## Computed values: mean nearest-neighbour distance, band gap, surface energy and work function of films that contain gallium

Below are 11 films that contain gallium. For each, the mean nearest-neighbour distance, band gap, surface energy and work function were calculated. The calculations used PBE in VASP 6.6.1.

| crystal | crystal structure | film | mean nearest-neighbour distance (Å) | band gap (eV) | surface energy (J/m²) | work function (eV) |
|---|---|---|---|---|---|---|
| AlGa2As2N(100) | I-4m2 | 5.7 Å | 2.2156 | 0.00 | 0.652 | 4.71 |
| Ga3As2N(100) | I-4m2 | 5.7 Å | 2.2180 | 0.00 | 0.594 | 4.59 |
| GaAu(010) | Pnma | 3.7 Å | 2.6862 | 0.00 | 0.701 | 4.55 |
| GaCu3(0001) | P6_3/mmc | 4.3 Å | 2.6169 | 0.00 | 1.012 | 4.51 |
| GaIn2Sb2P(010) | Imm2 | 13.3 Å | 2.6127 | 0.00 | 0.377 | 4.44 |
| GaNi2Bi(100) | Pmn2_1 | 6.1 Å | 2.4691 | 0.00 | 0.926 | 4.41 |
| GaCo2As(100) | P2_1 | 9.3 Å | 2.3236 | 0.00 | 1.569 | 4.38 |
| Ti3Al2Ga(001) | P2/m | 13.9 Å | 2.7796 | 0.00 | 1.722 | 4.37 |
| Ti2AlGa(110) | P4/mmm | 4.0 Å | 2.7573 | 0.00 | 1.597 | 3.98 |
| DyGa2(11-20) | P6/mmm | 4.3 Å | 2.7447 | 0.00 | 0.948 | 3.83 |
| Sc4GaIn(11-20) | P-6m2 | 7.4 Å | 2.9312 | 0.00 | 1.157 | 3.80 |

In most pairs of crystals, the one with the higher surface energy has the smaller work function. GaCo2As(100) and DyGa2(11-20) break the tendency. With 1.569 J/m², the surface energy of GaCo2As(100) is higher than the 0.948 J/m² of DyGa2(11-20). Its work function, 4.38 eV, is larger than the 3.83 eV of DyGa2(11-20). Ti3Al2Ga(001) and Sc4GaIn(11-20) form another exception. Ti3Al2Ga(001) has the higher surface energy, 1.722 J/m² against 1.157 J/m². Its work function is nonetheless larger, 4.37 eV against 3.80 eV. In surface energy, Ti3Al2Ga(001) leads the table with 1.722 J/m². GaIn2Sb2P(010) comes last with 0.377 J/m². Split the table in two. The 3 crystals that contain aluminium average 1.324 J/m² in surface energy. The others average 0.910 J/m².